**Crystals that contain nitrogen and their computed minimum direct gap and formation energy**

The minimum direct gap and formation energy shown in the table for 18 crystals that contain nitrogen are not measured but computed, using LDA as implemented in SIESTA.

```
crystal      structure  minimum direct gap (eV)  formation energy (eV/atom)
Ga2B3AsN4         Imm2                     0.53                     -0.6932
Ga3AlN4             Cm                     2.69                     -1.1965
YSc2AlN4            P1                     0.37                     -2.1710
SiPN3             Amm2                     1.29                     -1.1194
Sc4InN5           C2/m                     1.30                     -2.0837
TaNO            P2_1/c                     2.02                     -2.5198
InAlN2          Pmc2_1                     1.62                     -1.0963
BN         zinc blende                     8.86                     -1.8508
BN               P-6m2                     4.17                     -1.7308
Al2GaInN4           Cm                     1.97                     -1.2552
AlBPN             P3m1                     1.46                     -0.6098
CdCN2             R-3m                     2.57                     -0.1144
HfGeSn2N4           Cm                     1.52                     -0.7289
YScInN3           P3m1                     1.97                     -1.6563
ZnGe2SnN4           Cm                     0.80                     -0.1850
LiInNCl            R3m                     1.31                     -1.0622
YSc2InN4          P2/m                     0.63                     -1.8772
GaN          rock salt                     3.10                     -0.5603
```

CdCN2 stands out with a formation energy of -0.1144 eV/atom, the highest in the table, while the formation energy of TaNO, at -2.5198 eV/atom, is the lowest. The formation energy does not appear to follow the minimum direct gap in any clear way for these crystals. Averaged over the 4 crystals that contain scandium, the formation energy comes to -1.9470 eV/atom. The remaining crystals give a mean of -1.0516 eV/atom. Although Sc4InN5 and LiInNCl hardly differ in minimum direct gap (1.30 eV and 1.31 eV), they are clearly apart in formation energy, the values being -2.0837 eV/atom for Sc4InN5 and -1.0622 eV/atom for LiInNCl.